This table covers 10 films with (010) faces. Their mean nearest-neighbour distance, band gap and surface energy come from r2SCAN calculations run in VASP 6.6.1.

| crystal | crystal structure | film | mean nearest-neighbour distance (Å) | band gap (eV) | surface energy (J/m²) |
|---|---|---|---|---|---|
| Y2O3(010) | Pccn | 18.2 Å | 2.165 | 2.415 | 0.8 |
| CdBiS2Br(010) | C2/m | 8.0 Å | 2.610 | 2.278 | 0.3 |
| SnPb4S5(010) | Immm | 8.7 Å | 2.864 | 1.012 | 0.3 |
| Al2InSb3(010) | Imm2 | 6.7 Å | 2.698 | 0.215 | 0.7 |
| NiPdSiGe(010) | Pmc2_1 | 11.8 Å | 2.357 | 0.000 | 1.7 |
| TiSi(010) | Cmmm | 6.2 Å | 2.630 | 0.000 | 1.1 |
| Al3CoNiCu(010) | Amm2 | 4.1 Å | 2.455 | 0.000 | 1.7 |
| Ca3Au(010) | Pnma | 4.9 Å | 2.973 | 0.000 | 0.5 |
| HfTiC(010) | Cmmm | 15.3 Å | 2.170 | 0.000 | 2.7 |
| Ta2MoCN2(010) | Amm2 | 4.5 Å | 1.977 | 0.000 | 3.6 |

Crystals with a higher surface energy mostly have a smaller mean nearest-neighbour distance. The tendency fails for Al3CoNiCu(010) and Y2O3(010). Although Al3CoNiCu(010) has the higher surface energy, 1.7 J/m² against 0.8 J/m², its mean nearest-neighbour distance of 2.455 Å is larger than the 2.165 Å of Y2O3(010).